### Crystals of space group Cmmm that contain oxygen and their densities of states near the Fermi level

Below are 8 crystals of space group Cmmm that contain oxygen with their densities of states near the Fermi level. The values come from calculations with r2SCAN, run in VASP 6.6.1. The structures come from an earlier relaxation with PBEsol. Note on the mean atomic mass: it is taken from the formula. It was not calculated.

| crystal | mean atomic mass (u) | DOS within 0.2 eV of the Fermi level (states/eV per atom) |
|---|---|---|
| SrCu2O3 | 43.78 | 0.297 |
| BaMn3O4 | 45.77 | 0.316 |
| TaWO4 | 71.46 | 0.402 |
| W2Te3O3 | 99.81 | 0.422 |
| TiTaO4 | 48.80 | 0.441 |
| TiVO4 | 27.13 | 0.447 |
| NbWO4 | 56.79 | 0.477 |
| TiNbO4 | 34.13 | 0.550 |

Knowing the mean atomic mass does not help to predict the density of states near the Fermi level in this set. The density of states near the Fermi level ranges from 0.297 states/eV per atom for SrCu2O3 to 0.550 states/eV per atom for TiNbO4.